The values in this table come from PBEsol calculations in Quantum ESPRESSO 7.5 and cover the volume per atom and transverse speed of sound of 7 crystals of space group Cmmm that contain tungsten.

| crystal | volume per atom (Å³) | transverse speed of sound (km/s) |
|---|---|---|
| TaW3 | 16.1 | 2.63 |
| WMo | 15.5 | 3.07 |
| NbWMo2 | 15.9 | 3.09 |
| RuWO4 | 10.7 | 3.57 |
| TaAl6W | 15.2 | 3.70 |
| NbAl6W | 15.2 | 4.04 |
| TiAl6W | 15.0 | 4.42 |

RuWO4 marks the lower end of the volume per atom values with 10.7 Å³, and TaW3 the upper end with 16.1 Å³. Crystals with a larger volume per atom mostly have a lower transverse speed of sound. Counter to this tendency, the transverse speed of sound of NbAl6W (4.04 km/s) is higher than that of RuWO4 (3.57 km/s), even though the volume per atom of NbAl6W is larger (15.2 Å³ vs 10.7 Å³).